In the table below are the formation energy and Fermi velocity of 14 crystals of space group R-3m. These values were not taken from elsewhere but calculated by us with PBEsol in the unnamed code.

| crystal | formation energy (eV/atom) | mean Fermi velocity (×10⁵ m/s) |
|---|---|---|
| CdGeN2 | 0.726 | 2.67 |
| InBP2 | 0.345 | 9.60 |
| NiW | 0.229 | 4.26 |
| ZrAg | 0.059 | 4.06 |
| InSb | 0.008 | 10.07 |
| ZrMoGe2 | -0.218 | 3.13 |
| Ta2C | -0.524 | 3.84 |
| PdRhO2 | -0.604 | 5.36 |
| PdRuO2 | -0.604 | 3.36 |
| NiAgO2 | -0.622 | 2.46 |
| Sr2N | -0.631 | 4.64 |
| ScInTe2 | -0.839 | 3.16 |
| CoNiO2 | -0.907 | 2.13 |
| MoGeO2 | -1.323 | 6.22 |

The formation energy and the Fermi velocity do not appear to be connected in any clear way for these crystals. Of all the entries, InSb shows the highest Fermi velocity, namely 10.07 ×10⁵ m/s, and CoNiO2 the lowest, namely 2.13 ×10⁵ m/s.